## Table of mean nearest-neighbour distance, shear modulus, elastic constant C13 and linear thermal expansion coefficient at 300 K for crystals that contain magnesium

The values of mean nearest-neighbour distance, shear modulus, elastic constant C13 and linear thermal expansion coefficient at 300 K shown here for 14 crystals that contain magnesium come from PBEsol calculations carried out in VASP.

| crystal | structure | mean nearest-neighbour distance (Å) | shear modulus (GPa) | C13 (GPa) | linear thermal expansion at 300 K (×10⁻⁶/K) |
|---|---|---|---|---|---|
| MgGeO3 | R-3 | 1.9022 | 100 | 84.39 | 7 |
| MgZnGe2O6 | R3 | 1.9030 | 81 | 90.59 | 8 |
| CaMgGe2O6 | R-3 | 1.9413 | 63 | 35.57 | 8 |
| MgO | P4_2/mnm | 1.9544 | 37 | 98.59 | 5 |
| Mg3ScB8 | P6/mmm | 2.0010 | 145 | 41.15 | 7 |
| MgZnO2 | I4_1/amd | 2.1010 | 94 | 127.98 | 12 |
| MgZnSe2 | R3m | 2.4735 | 20 | 35.93 | 6 |
| MgGeSe3 | R-3 | 2.5657 | 21 | 39.36 | 13 |
| BaMg2P2 | P-3m1 | 2.7454 | 40 | 30.34 | 12 |
| MgTe | R3m | 2.7883 | 11 | 26.09 | 4 |
| MgCd2Te3 | I-4m2 | 2.7990 | 13 | 34.13 | 5 |
| MgHg2Te3 | I-4m2 | 2.8032 | 13 | 34.12 | 5 |
| LiMg | WC type | 3.0925 | 9 | 6.74 | 27 |
| BaMg2 | P6_3/mmc | 3.3764 | 14 | 11.31 | 23 |

There is a general tendency here: where the elastic constant C13 is higher, the mean nearest-neighbour distance is usually smaller. One exception is MgZnO2 against MgGeO3: MgZnO2 has the higher elastic constant C13 (127.98 GPa against 84.39 GPa), yet its mean nearest-neighbour distance is larger, at 2.1010 Å compared with 1.9022 Å.

Of all the entries, MgZnO2 comes out with the highest elastic constant C13 (127.98 GPa) and LiMg with the lowest elastic constant C13 (6.74 GPa). The mean elastic constant C13 is 87.42 GPa for the 5 crystals that contain oxygen and 28.80 GPa for all the others.